Listed below are the calculated formation energy, volume per atom and density of 13 crystals that contain indium. The calculations were done with PBE in SIESTA.

| crystal | formation energy (eV/atom) | volume per atom (Å³) | density (g/cm³) |
|---|---|---|---|
| InN (WC type) | 0.52 | 13.936 | 7.675 |
| InN (wurtzite) | -0.03 | 16.480 | 6.490 |
| In2CuAg5 (Pmm2) | 0.00 | 18.174 | 9.508 |
| Sc3InB (Pm-3m) | -0.43 | 20.694 | 4.181 |
| AlGa4InP6 (Cm) | -0.41 | 22.084 | 3.801 |
| KInSO (Pmm2) | -1.16 | 24.968 | 3.358 |
| Ga4In4SbAs5P2 (Fmm2) | -0.26 | 26.922 | 4.998 |
| Ga3InSb2P2 (R3m) | -0.21 | 27.202 | 4.803 |
| GaIn5As4P2 (Cm) | -0.24 | 27.863 | 4.993 |
| GaInCdSe4 (I-4) | -0.63 | 28.528 | 5.096 |
| In5Sb2P3 (Cm) | -0.16 | 30.564 | 4.947 |
| In5Sb2P3 (I-4m2) | -0.15 | 30.653 | 4.933 |
| Al4In4Bi7As (Imm2) | 0.01 | 35.601 | 6.136 |

In most cases, a higher formation energy goes together with a higher density. Ga3InSb2P2 is an exception to this trend: its formation energy is higher than that of GaInCdSe4 (-0.21 eV/atom against -0.63 eV/atom), yet its density is lower (4.803 g/cm³ against 5.096 g/cm³).